# Computed formation energy, density of states near the Fermi level and mean nearest-neighbour distance for a set of crystals of space group C2/m

For 10 crystals of space group C2/m, the formation energy, density of states near the Fermi level and mean nearest-neighbour distance listed here were calculated with PBE, using VASP. Mean atomic masses are taken from the formula rather than from the calculations.

```
crystal,formation energy (eV/atom),DOS within 0.2 eV of the Fermi level (states/eV per atom),mean nearest-neighbour distance (Å),mean atomic mass (u)
FeCo3,0.02,0.92,2.48,58
Zr2CN,-1.39,0.26,2.31,52
NiPtW2,0.06,0.88,2.69,155
CsYAg8,0.03,0.37,2.92,108
Ga4Ni3,-0.29,0.47,2.44,65
CsKCr4As4,-0.19,0.35,2.62,68
TaMnSi4,-0.33,0.33,2.55,58
Si4Ge3,0.39,0.34,2.51,47
Rh2Ru3,0.00,1.04,2.64,102
Al3Ni2Cu2,-0.35,0.39,2.51,46
```

The mean nearest-neighbour distance ranges from 2.31 Å for Zr2CN to 2.92 Å for CsYAg8. Where the mean nearest-neighbour distance is larger, the mean atomic mass is usually higher too. Against this tendency, Si4Ge3 has a larger mean nearest-neighbour distance than Ga4Ni3 (2.51 Å against 2.44 Å) but a lower mean atomic mass (47 u against 65 u). Another counterexample involves Al3Ni2Cu2 and Zr2CN. The mean nearest-neighbour distance of Al3Ni2Cu2 is larger, at 2.51 Å against 2.31 Å for Zr2CN, whereas its mean atomic mass, 46 u, is lower than that of Zr2CN, 52 u.